The table lists the volume per atom and minimum direct gap of 9 crystals of three elements, calculated with PBE+D3(BJ) in GPAW.

```
crystal          volume per atom (Å³)  minimum direct gap (eV)
Bi2Te2S (R-3m)                 30.460                    0.166
W2SeS3 (P2/m)                  18.001                    1.332
Bi4Te5Se (P2/m)                32.818                    0.145
AlBiO3 (R3m)                   11.278                    2.953
Zr2Se3S3 (Pm)                  21.764                    0.500
HfSn3S8 (C2/m)                 22.413                    0.927
As2Te2S (C2/m)                 24.653                    0.209
MnReS4 (P-1)                   16.828                    0.705
WMo3S8 (Pmm2)                  17.298                    1.404
```

Crystals with a larger volume per atom mostly have a smaller minimum direct gap. W2SeS3 and MnReS4 go against this. W2SeS3 has the larger volume per atom (18.001 Å³ against 16.828 Å³), yet its minimum direct gap is larger: 1.332 eV against 0.705 eV. Mean minimum direct gap: 0.173 eV for the 3 crystals that contain tellurium, 1.303 eV for the rest.